**Crystals of space group I4mm: lattice parameter c and mean nearest-neighbour distance**

Below are the lattice parameter c and mean nearest-neighbour distance for 9 crystals of space group I4mm, calculated with AM05 as implemented in VASP. The mean atomic mass given in the table is derived from the formula alone.

| crystal | c (Å) | mean nearest-neighbour distance (Å) | mean atomic mass (u) |
|---|---|---|---|
| ZrTiPb2O6 | 8.375 | 2.04 | 65 |
| TaVO5 | 9.186 | 1.80 | 45 |
| ScIrSi3 | 9.766 | 2.43 | 64 |
| LaIrSi3 | 9.804 | 2.52 | 83 |
| CaIrSi3 | 9.848 | 2.49 | 63 |
| LaGa3Pt | 10.452 | 2.62 | 109 |
| CdIrSi3 | 10.854 | 2.51 | 78 |
| AlCuSn | 11.628 | 2.68 | 70 |
| MgGa3Pt | 12.073 | 2.58 | 86 |

MgGa3Pt has the largest lattice parameter c in the table at 12.073 Å, while ZrTiPb2O6 has the smallest at 8.375 Å. As a rough rule in this table, the lattice parameter c is larger for crystals whose mean nearest-neighbour distance is larger, although not every pair follows it. This does not hold for ZrTiPb2O6 and TaVO5: the mean nearest-neighbour distance of ZrTiPb2O6 is larger (2.04 Å compared with 1.80 Å), but its lattice parameter c is smaller, 8.375 Å against 9.186 Å.